Change in volume per atom, density of states near the Fermi level and distance to the site's neighbours for point defects in crystals that contain platinum: calculated values

For 10 point defects in crystals that contain platinum, the change in volume per atom, density of states near the Fermi level and distance to the site's neighbours were calculated with HSEsol, using the unnamed plane-wave code, and are collected in the following table.

| crystal | crystal structure | defect | change in volume (%) | DOS within 0.4 eV of the Fermi level (states/eV per atom) | mean distance to neighbours (Å) |
|---|---|---|---|---|---|
| CoPtO2 | R-3m | Li-doped, cell of 28 atoms | -1.00 | 0.2 | 1.9221 |
| Pt2Ge | P31m | Zn-doped, cell of 54 atoms | -0.04 | 0.2 | 2.5713 |
| In2Pt | antifluorite | Co-doped, cell of 24 atoms | -1.50 | 0.4 | 2.6338 |
| Pt2Si | I4/mmm | Ag-doped, cell of 24 atoms | 0.99 | 0.2 | 2.7093 |
| AlPt | P2_13 | 12.5% Mn | 1.71 | 0.2 | 2.7150 |
| PtSi | Pnma | 12.5% Zr | 3.19 | 0.3 | 2.7378 |
| TiPt3 | P6_3/mmc | Au-doped, cell of 32 atoms | 0.47 | 0.3 | 2.7658 |
| Nb3Pt | Pm-3n | Cu-doped, cell of 32 atoms | -0.45 | 0.8 | 2.8144 |
| AlPt3 | Cu3Au type | Pb-doped, cell of 32 atoms | 2.02 | 0.5 | 2.8200 |
| ScInPdPt | F-43m | Tl-doped, cell of 32 atoms | 0.32 | 0.4 | 2.8538 |

The distance to the site's neighbours is largest for Tl-doped ScInPdPt (2.8538 Å) and smallest for Li-doped CoPtO2 (1.9221 Å). Where the distance to the site's neighbours is larger, the density of states near the Fermi level is mostly higher too. An exception is seen with AlPt with 12.5% Mn and Co-doped In2Pt: AlPt with 12.5% Mn has the larger distance to the site's neighbours (2.7150 Å against 2.6338 Å), yet its density of states near the Fermi level (0.2 states/eV per atom) is lower than that of Co-doped In2Pt (0.4 states/eV per atom). The tendency is also broken by Tl-doped ScInPdPt and Cu-doped Nb3Pt. Although a larger distance to the site's neighbours is found for Tl-doped ScInPdPt (2.8538 Å, compared with 2.8144 Å for Cu-doped Nb3Pt), its density of states near the Fermi level, 0.4 states/eV per atom, is lower than the 0.8 states/eV per atom of Cu-doped Nb3Pt. Although their distances to the site's neighbours are nearly the same, 2.8144 Å for Cu-doped Nb3Pt and 2.8200 Å for Pb-doped AlPt3, the two differ clearly in density of states near the Fermi level: 0.8 states/eV per atom for Cu-doped Nb3Pt, 0.5 states/eV per atom for Pb-doped AlPt3.